Computed band gaps of crystals that contain bismuth

The data cover 8 crystals that contain bismuth. Their band gaps were computed in FLEUR at the PBE level. Before these calculations, all structures were relaxed with rev-vdW-DF2. The mean atomic mass was taken from the formula, not from the calculations.

```
crystal            mean atomic mass (u)  band gap (eV)
GeBi3SbS7 (P3m1)                     87           0.55
GeBi2Te4 (R-3m)                     143           0.53
PbBi2Se4 (R-3m)                     134           0.34
GeBi3SbTe7 (P3m1)                   143           0.34
GeBi3SbSe7 (P3m1)                   115           0.21
GeBiSb3Te7 (P3m1)                   128           0.19
InGe2BiTe5 (P3m1)                   123           0.19
GaGe2BiSe5 (P3m1)                    91           0.15
```

These data show no clear dependence of the mean atomic mass on the band gap. Consider the series GeBi3SbS7 0.55 eV, GeBi3SbSe7 0.21 eV, GeBi3SbTe7 0.34 eV. One element moves down its group, but the band gap shows no steady trend. The band gap ranges from 0.15 eV for GaGe2BiSe5 to 0.55 eV for GeBi3SbS7.